### Comparison of crystals of space group P4/mmm by elastic constant C13 and transverse speed of sound

All values below come from PET-OMat-S calculations in UPET 0.3.1 and give the elastic constant C13 and transverse speed of sound of 9 crystals of space group P4/mmm.

| crystal | C13 (GPa) | transverse speed of sound (km/s) |
|---|---|---|
| Al4Ni3Rh | 139.9 | 3.10 |
| MnGa2Cu | 93.5 | 2.42 |
| Ni2CN | 197.3 | 2.93 |
| NbAlPb2O6 | 110.3 | 3.39 |
| PrMnSO2 | 50.2 | 3.09 |
| V2AlFe3 | 128.8 | 3.63 |
| CoRu | 181.1 | 3.52 |
| MgPt2W | 130.9 | 2.37 |
| FePd6Sb | 124.4 | 2.15 |

The transverse speed of sound ranges from 2.15 km/s for FePd6Sb to 3.63 km/s for V2AlFe3. Sorted by elastic constant C13, the crystals show no clear pattern in transverse speed of sound. Splitting the table gives a mean transverse speed of sound of 3.37 km/s for the 3 crystals that contain aluminium and 2.75 km/s for the rest.